The values in this table are density and mean nearest-neighbour distance for 11 crystals that contain boron, calculated in GPAW at the LDA level. The average atomic mass is just a consequence of the composition, so it is not an output of the calculations.

| crystal | structure | density (g/cm³) | mean nearest-neighbour distance (Å) | mean atomic mass (u) |
|---|---|---|---|---|
| LaRu3B2 | P6/mmm | 9.860 | 2.31 | 77 |
| InBAs2 | P-4m2 | 5.870 | 2.25 | 69 |
| LuRh3B | Pm-3m | 11.961 | 2.22 | 99 |
| YCo3B2 | P6/mmm | 7.741 | 2.18 | 48 |
| LuCo3B2 | P6/mmm | 10.300 | 2.16 | 62 |
| GaBP2 | P3m1 | 3.820 | 2.07 | 36 |
| HfNbB4 | P6/mmm | 9.467 | 2.00 | 52 |
| VB | Cmcm | 5.915 | 1.98 | 31 |
| AlB2 | P6/mmm | 3.264 | 1.93 | 16 |
| AlB3P2N2 | Pmm2 | 2.391 | 1.60 | 19 |
| B3AsN2 | R32 | 2.951 | 1.54 | 23 |

The highest density in the table belongs to LuRh3B (11.961 g/cm³), and the lowest to AlB3P2N2 (2.391 g/cm³). On the whole, the density rises along with the mean atomic mass: where the mean atomic mass is higher, the density is usually higher too.

InBAs2 and YCo3B2 are a case where the trend breaks. Although InBAs2 has the higher mean atomic mass, at 69 u versus 48 u, its density is lower, at 5.870 g/cm³ versus 7.741 g/cm³. Heavier atoms do not make InBAs2 denser here, because they take up more room than those of YCo3B2: 19.5 Å³ per atom against 10.3 Å³. Density is mean atomic mass over volume per atom, and in this case the larger volume wins out.